The following 12 films with (110) faces were calculated with r2SCAN+rVV10 in the unnamed code. The table gives their band gap, mean nearest-neighbour distance, ionisation energy and electron affinity.

| crystal | crystal structure | film | band gap (eV) | mean nearest-neighbour distance (Å) | ionisation energy (eV) | electron affinity (eV) |
|---|---|---|---|---|---|---|
| BeO(110) | P4_2/mnm | 11.4 Å | 2.16 | 1.55 | 5.24 | 3.09 |
| CaF2(110) | fluorite | 15.1 Å | 6.49 | 2.31 | 7.08 | 0.59 |
| BP(110) | zinc blende | 16.1 Å | 0.60 | 1.94 | 5.71 | 5.11 |
| Ti3Pb2O8(110) | C2/m | 10.6 Å | 2.70 | 1.94 | 5.70 | 3.00 |
| TiO2(110) | I4_1/amd | 6.7 Å | 2.60 | 1.84 | 6.78 | 4.18 |
| PbTe(110) | rock salt | 9.0 Å | 1.13 | 3.05 | 4.92 | 3.78 |
| AlN(110) | zinc blende | 9.3 Å | 3.10 | 1.84 | 5.86 | 2.76 |
| SiGeO4(110) | I4_1md | 8.6 Å | 3.85 | 1.76 | 8.88 | 5.03 |
| Cs2PtI2Br4(110) | – | 8 Å, I at the surface | 1.04 | 2.80 | 5.86 | 4.83 |
| LuVO4(110) | I4_1/amd | 7.5 Å | 3.01 | 1.79 | 7.88 | 4.86 |
| Cs3AlF6(110) | Fm-3m | 9.8 Å | 5.71 | 2.15 | 7.01 | 1.30 |
| PbS(110) | rock salt | 10.4 Å | 0.17 | 2.85 | 4.44 | 4.26 |

Ranked by band gap, the crystals largely follow the same ranking in ionisation energy, but the match is not exact. One exception is Ti3Pb2O8(110) compared with Cs2PtI2Br4(110). Its band gap of 2.70 eV exceeds the 1.04 eV of Cs2PtI2Br4(110), while its ionisation energy of 5.70 eV is lower than the 5.86 eV of Cs2PtI2Br4(110). Of the crystals listed, 3 contain lead. Their mean ionisation energy is 5.02 eV, while the others average 6.70 eV.